**Gap between filled and empty levels and outward shift of the neighbours for point defects in crystals that contain carbon**

GPAW 26.7.0 calculations with PBE gave the gap between filled and empty levels and outward shift of the neighbours of the 13 point defects in crystals that contain carbon tabulated below.

| crystal | crystal structure | defect | gap between filled and empty levels (eV) | mean outward shift of neighbours (Å) |
|---|---|---|---|---|
| Si3GePb3C5 | P3m1 | Si vacancy (site 3 of 3), cell of 35 atoms | 0.000 | 0.59 |
| Zn5TeC2 | P-62m | Te-on-C antisite, −2% biaxial strain in the (0001) plane, cell of 24 atoms | 0.000 | 0.44 |
| SnC | wurtzite | Sn-on-C antisite, cell of 36 atoms | 0.362 | 0.36 |
| Si2SnC3 | P3m1 | Si vacancy (site 2 of 2), cell of 23 atoms | 0.313 | 0.32 |
| TiSiC2 | P6_3mc | Si-on-C antisite (next to 3 Si and 1 Ti), cell of 32 atoms | 0.107 | 0.30 |
| Si6GeC5 | P31m | Si-on-C antisite (site 1 of 2), cell of 36 atoms | 0.860 | 0.27 |
| Si4GeC5 | R3m | Si-on-C antisite (site 3 of 5), cell of 40 atoms | 0.118 | 0.21 |
| SiC4 | R3m | C vacancy (site 7 of 8), cell of 39 atoms | 0.000 | 0.06 |
| Al4C3 | C2/m | C vacancy (5-fold site), +1.2% biaxial strain in the (11-20) plane, cell of 27 atoms | 0.000 | -0.01 |
| Si6Ge5C | Pmm2 | C vacancy, cell of 47 atoms | 0.000 | -0.02 |
| CaPbB4C4 | I422 | Ca-on-Pb antisite, cell of 40 atoms | 0.426 | -0.08 |
| In2TeC | R3m | In-on-Te antisite, −1% biaxial strain in the (0001) plane, cell of 28 atoms | 0.000 | -0.14 |
| SiC | Imm2 | C-on-Si antisite, +2.25% biaxial strain in the (110) plane, cell of 32 atoms | 1.232 | -0.21 |

No clear link between gap between filled and empty levels and outward shift of the neighbours appears here. The outward shift of the neighbours ranges from -0.21 Å for the C-on-Si antisite in SiC to 0.59 Å for the Si vacancy in Si3GePb3C5.